## Calculated bulk modulus, Young's modulus and formation energy of crystals that contain aluminium

For each of 6 crystals that contain aluminium, the table gives bulk modulus, Young's modulus and formation energy. The values come from calculations with PBE, carried out in GPAW.

| crystal | structure | bulk modulus (GPa) | Young's modulus (GPa) | formation energy (eV/atom) |
|---|---|---|---|---|
| AlN | rock salt | 253.69 | 504.83 | -1.18 |
| Al3PN2 | Cmc2_1 | 144.81 | 201.81 | -0.98 |
| VAl3 | I4/mmm | 121.23 | 233.27 | -0.29 |
| HfAl3 | I4/mmm | 106.76 | 198.12 | -0.39 |
| AlGa2Sb2As | Imm2 | 51.49 | 78.44 | -0.23 |
| AlIn2SbAs2 | I-4m2 | 49.63 | 65.96 | -0.24 |

- The formation energy is highest for AlGa2Sb2As (-0.23 eV/atom) and lowest for AlN (-1.18 eV/atom).
- Where the bulk modulus is higher, the formation energy is mostly lower.
- An exception is VAl3: its bulk modulus is higher than that of HfAl3 (121.23 GPa against 106.76 GPa), but its formation energy is higher (-0.29 eV/atom against -0.39 eV/atom).